The table lists the Poisson's ratio, linear thermal expansion coefficient at 300 K and shear modulus of 13 crystals that contain lead, all calculated with PBEsol in Quantum ESPRESSO.

| crystal | structure | Poisson's ratio | linear thermal expansion at 300 K (×10⁻⁶/K) | shear modulus (GPa) |
|---|---|---|---|---|
| HgPb3F8 | Pm-3m | 0.3786 | 27 | 21.78 |
| Ag3Pb | Cu3Au type | 0.3941 | 24 | 20.13 |
| CaPb | P4/mmm | 0.2766 | 24 | 20.07 |
| NaPb3 | Cu3Au type | 0.3453 | 24 | 13.33 |
| Li2AgPb | F-43m | 0.3190 | 23 | 19.72 |
| Ba3PbF8 | Pm-3m | 0.3301 | 22 | 24.92 |
| Mg3PbSe4 | Pm-3m | 0.2479 | 21 | 36.36 |
| SnPbTe2 | P4/mmm | 0.2419 | 21 | 29.27 |
| Mg3PbS4 | Pm-3m | 0.2439 | 21 | 43.08 |
| YZnPb | half-Heusler | 0.3698 | 20 | 16.41 |
| YPb3S4 | Pm-3m | 0.3504 | 19 | 21.81 |
| Sn3PbTe4 | Pm-3m | 0.2382 | 19 | 30.23 |
| CaPbS2 | P4/mmm | 0.2632 | 15 | 34.35 |

Ag3Pb reaches the highest Poisson's ratio in the table (0.3941), while Sn3PbTe4 has the lowest (0.2382). The Poisson's ratio and the shear modulus tend to move in opposite directions. Where the Poisson's ratio is higher, the shear modulus is mostly lower.

Compare Ag3Pb and NaPb3: the Poisson's ratio is 0.3941 for Ag3Pb and 0.3453 for NaPb3, while the shear modulus is 20.13 GPa and 13.33 GPa. Against the tendency, the shear modulus of Ag3Pb is higher. The Poisson's ratio barely separates SnPbTe2 (0.2419) from Mg3PbS4 (0.2439), while the shear modulus does: 29.27 GPa against 43.08 GPa.